Calculations with r2SCAN in VASP supply the minimum direct gap and mean nearest-neighbour distance of 15 films with (10-10) faces, and the table collects the results.

```
crystal	crystal structure	film	minimum direct gap (eV)	mean nearest-neighbour distance (Å)
InN(10-10)	wurtzite	12.2 Å	0.3	2.115
HgS(10-10)	wurtzite	10.8 Å	0.7	2.503
KAlMo2O8(10-10)	P-3m1	4.9 Å	0.8	1.801
GaSb(10-10)	wurtzite	7.5 Å	0.9	2.615
ZnO(10-10)	wurtzite	11.2 Å	1.3	1.923
HgSe(10-10)	P3_121	13.5 Å	1.4	2.519
BP(10-10)	wurtzite	16.5 Å	1.6	1.929
CdTe(10-10)	wurtzite	11.9 Å	1.7	2.791
CdPbSe2(10-10)	P6_3mc	11.0 Å	1.7	2.709
CdSe(10-10)	wurtzite	3.7 Å	2.1	2.583
MgTe(10-10)	P6_422	6.5 Å	2.8	2.704
ZnSe(10-10)	wurtzite	3.5 Å	2.8	2.371
MgZn3Cd2S6(10-10)	P31m	5.9 Å	3.0	2.323
Mg4PBr5(10-10)	P-62m	13.6 Å	3.1	2.540
AlN(10-10)	wurtzite	16.2 Å	3.4	1.852
```

No clear trend emerges when the minimum direct gap is set against the mean nearest-neighbour distance for the crystals listed here. Although HgS(10-10) and Mg4PBr5(10-10) hardly differ in mean nearest-neighbour distance (2.503 Å and 2.540 Å), they are clearly apart in minimum direct gap, the values being 0.7 eV for HgS(10-10) and 3.1 eV for Mg4PBr5(10-10).